We calculated the band gap, effective hole mass and effective electron mass of 8 crystals of three elements. The method was r2SCAN+D3(BJ), and the program was GPAW. We did not relax the structures again. They had been relaxed with r2SCAN before.

| crystal | structure | band gap (eV) | hole mass (mₑ) | electron mass (mₑ) |
|---|---|---|---|---|
| LiSbS2 | P3m1 | 0.7 | 0.2 | 0.89 |
| Ga2BN3 | R3 | 3.1 | 0.6 | 0.33 |
| Na6ZnS4 | P6_3mc | 2.8 | 0.8 | 0.30 |
| Ga2CdS4 | Ama2 | 1.4 | 0.6 | 0.25 |
| AlGa5N6 | R3 | 2.9 | 0.5 | 0.21 |
| Al2SbAs | P3m1 | 0.9 | 0.3 | 0.17 |
| Ga5As3P2 | Imm2 | 1.5 | 0.2 | 0.09 |
| In5As3P2 | Imm2 | 0.4 | 0.1 | 0.03 |

Crystals with a larger band gap mostly have a larger effective hole mass as well. There are exceptions. Compare Ga2BN3 and Na6ZnS4: band gap 3.1 eV and 2.8 eV, effective hole mass 0.6 mₑ and 0.8 mₑ. Here the crystal with the larger band gap has the smaller effective hole mass, against the trend. The band gap is largest for Ga2BN3 (3.1 eV) and smallest for In5As3P2 (0.4 eV).